**Calculated minimum direct gaps of crystals that contain silicon**

We calculate the minimum direct gaps of 16 crystals that contain silicon with PBE+D3(BJ) in CP2K, and the table below gives the results. The crystal structures come from an earlier relaxation with PBE. We add the mean atomic mass from the formula. It is not a result of the calculations.

```
crystal,mean atomic mass (u),minimum direct gap (eV)
SiO2 (rutile),20.03,4.9
SiO2 (P6_222),20.03,5.7
Si3N4 (P6_3/m),20.04,4.4
MgSiO3 (C2/m),20.08,4.7
MgSiN2 (Pna2_1),20.10,4.4
MgSiN2 (I-42d),20.10,3.8
CaMgSi2O6 (C2/c),21.65,4.9
Si5GeN8 (I-4),23.22,3.7
Si5GeN8 (Pm),23.22,4.1
Si3GeO8 (C2),23.74,4.4
Si2GeN4 (P2_1/m),26.40,3.9
Mg4SiSnO8 (F-43m),26.57,3.2
SiGeO4 (P2/c),27.45,2.7
SiGe2SnO8 (Pmmm),35.00,1.3
SnSiO4 (P2_1),35.13,3.1
Cs3La3Si2I4 (Cc),114.94,0.6
```

The mean atomic mass tends to fall as the minimum direct gap rises: where the minimum direct gap is larger, the mean atomic mass is mostly lower. Si3GeO8 and MgSiN2 (I-42d) go against this tendency: Si3GeO8 has the larger minimum direct gap (4.4 eV against 3.8 eV), yet its mean atomic mass is higher, 23.74 u against 20.10 u. The 3 crystals that contain tin have a mean minimum direct gap of 2.5 eV, the others one of 4.0 eV.